# Static permittivity, effective hole mass and electronic permittivity of crystals that contain yttrium

Here we have 7 crystals that contain yttrium, and for each one the static permittivity, effective hole mass and electronic permittivity were calculated with PBEsol, using the unnamed plane-wave code.

```json
[
  {"crystal": "YAlInN3", "structure": "P3m1", "static relative permittivity": 40, "hole mass (mₑ)": 0.711, "electronic relative permittivity": 8.358},
  {"crystal": "Lu3YO6", "structure": "Cm", "static relative permittivity": 21, "hole mass (mₑ)": 0.880, "electronic relative permittivity": 4.599},
  {"crystal": "LuYAl2O6", "structure": "Imm2", "static relative permittivity": 30, "hole mass (mₑ)": 1.025, "electronic relative permittivity": 4.244},
  {"crystal": "LaY2Cu3O6", "structure": "C2/m", "static relative permittivity": 12, "hole mass (mₑ)": 1.795, "electronic relative permittivity": 5.040},
  {"crystal": "YInO3", "structure": "R3c", "static relative permittivity": 14, "hole mass (mₑ)": 2.042, "electronic relative permittivity": 4.545},
  {"crystal": "YScSi2O7", "structure": "C2", "static relative permittivity": 10, "hole mass (mₑ)": 2.276, "electronic relative permittivity": 3.464},
  {"crystal": "YGaN2", "structure": "P3m1", "static relative permittivity": 14, "hole mass (mₑ)": 3.696, "electronic relative permittivity": 7.104}
]
```

If you sort by static permittivity, the effective hole masses tend to drop as you go, so a higher static permittivity mostly goes with a smaller effective hole mass. An exception is YGaN2: its static permittivity is higher than that of LaY2Cu3O6 (14 against 12), yet its effective hole mass is larger (3.696 mₑ against 1.795 mₑ). If you run down the column, YGaN2 has the largest effective hole mass at 3.696 mₑ, and YAlInN3 has the smallest at 0.711 mₑ.